# Computed density of states near the Fermi level, distance to the site's neighbours and change in volume per atom in point defects in crystals that contain lead

The table lists 9 point defects in crystals that contain lead with their density of states near the Fermi level, distance to the site's neighbours and change in volume per atom, all calculated with r2SCAN in the unnamed code.

| crystal | crystal structure | defect | DOS within 0.4 eV of the Fermi level (states/eV per atom) | mean distance to neighbours (Å) | change in volume (%) |
|---|---|---|---|---|---|
| Ge7Pb | Pmm2 | As-doped, cell of 32 atoms | 0.13 | 2.63 | 0.90 |
| Ag5Pb2O6 | P-31m | Na-doped, cell of 26 atoms | 0.10 | 2.27 | 0.43 |
| Si3Ge5Pb2 | I-4m2 | 4% P | 0.11 | 2.53 | −0.09 |
| Ac2ZnPb | Heusler | Sr-doped, cell of 32 atoms | 0.82 | 3.52 | −0.12 |
| Ge2SnPb | Pmm2 | 12.5% In | 0.19 | 2.76 | −0.40 |
| CaRuPb2O6 | R-3 | Sn-doped, cell of 30 atoms | 0.12 | 2.11 | −0.56 |
| NbPb2 | P6_222 | 16.7% Mo | 0.58 | 3.13 | −0.72 |
| Rh3Pb2S2 | R-3m | Cd-doped, cell of 28 atoms | 0.39 | 2.88 | −0.91 |
| Si5Pb3 | Pmm2 | B-doped, cell of 32 atoms | 0.21 | 2.23 | −2.80 |

In most cases a crystal whose distance to the site's neighbours is larger than another's also has a density of states near the Fermi level that is higher. One case against the tendency: As-doped Ge7Pb has a distance to the site's neighbours of 2.63 Å and B-doped Si5Pb3 one of 2.23 Å, but the density of states near the Fermi level of As-doped Ge7Pb (0.13 states/eV per atom) is lower than that of B-doped Si5Pb3 (0.21 states/eV per atom).

The mean density of states near the Fermi level is 0.14 states/eV per atom for the 3 crystals that contain germanium and 0.37 states/eV per atom for those that do not. The highest density of states near the Fermi level in the set belongs to Sr-doped Ac2ZnPb at 0.82 states/eV per atom, the lowest to Na-doped Ag5Pb2O6 at 0.10 states/eV per atom.